# Crystals that contain carbon, computed estimated Vickers hardness and maximum zone-centre phonon frequency without LO shift

This table holds estimated Vickers hardness and maximum zone-centre phonon frequency without LO shift for 7 crystals that contain carbon, all calculated in UPET at the PET-OMAD-S level.

| crystal | structure | estimated Vickers hardness (GPa) | max. phonon at Γ, no LO shift (cm⁻¹) |
|---|---|---|---|
| GeSn2C | P3m1 | 4.8 | 503.8 |
| Si2Ge3C | P3m1 | 7.7 | 626.4 |
| Si9C | I-4 | 9.9 | 683.7 |
| Si2Ge2C | Cm | 10.0 | 657.4 |
| Si2GeSnC2 | I-4m2 | 10.7 | 631.0 |
| Si3GeSnC3 | C2 | 14.6 | 790.1 |
| Si3SnC4 | R3m | 20.5 | 881.7 |

Maximum zone-centre phonon frequency without LO shift is highest for Si3SnC4, at 881.7 cm⁻¹, and lowest for GeSn2C, at 503.8 cm⁻¹. Crystals with a higher estimated Vickers hardness mostly have a higher maximum zone-centre phonon frequency without LO shift as well. Compare Si2GeSnC2 and Si9C: estimated Vickers hardness is 10.7 GPa and 9.9 GPa, maximum zone-centre phonon frequency without LO shift is 631.0 cm⁻¹ and 683.7 cm⁻¹. So Si2GeSnC2 has the higher estimated Vickers hardness but the lower maximum zone-centre phonon frequency without LO shift.